This table holds calculated mean nearest-neighbour distance and formation energy for 14 crystals of space group P3m1. I ran the calculations in SIESTA at the vdW-DF-cx level. No calculation was needed for the mean atomic mass, since the formula fixes it.

| crystal | mean atomic mass (u) | mean nearest-neighbour distance (Å) | formation energy (eV/atom) |
|---|---|---|---|
| BiSbTe | 152.8 | 3.06 | -0.10 |
| BiAsTe | 137.2 | 2.93 | -0.05 |
| ScInGe2Te5 | 104.8 | 2.92 | -0.47 |
| BiPTe | 122.5 | 2.86 | 0.07 |
| In3Ag5Au4 | 139.3 | 2.86 | -0.11 |
| Pd4SnTe5Se5 | 105.1 | 2.71 | -0.23 |
| TiPd4Te6Se4 | 103.7 | 2.66 | -0.37 |
| InCoNi | 77.5 | 2.51 | 0.40 |
| ZrHfCN | 73.9 | 2.29 | -1.49 |
| HfTiCN | 63.1 | 2.20 | -1.41 |
| HfTi2MoN4 | 53.3 | 2.14 | -1.69 |
| NaLiNbO2 | 31.0 | 2.12 | -1.84 |
| GaIn3N4 | 58.8 | 2.10 | -0.27 |
| MgZn2Hg3O6 | 71.1 | 2.04 | -1.18 |

No crystal here has a formation energy above that of InCoNi (0.40 eV/atom) or below that of NaLiNbO2 (-1.84 eV/atom). I find that a higher formation energy usually goes with a higher mean atomic mass here.

One deviation concerns InCoNi and In3Ag5Au4: with 0.40 eV/atom against -0.11 eV/atom, InCoNi has the higher formation energy, yet its mean atomic mass, 77.5 u, is lower than the 139.3 u of In3Ag5Au4. Separating out the 3 crystals that contain hafnium gives a mean formation energy of -1.53 eV/atom for them and -0.38 eV/atom for the rest. These results say nothing about whether each crystal can be made. Some of the crystals have so far been described only on paper.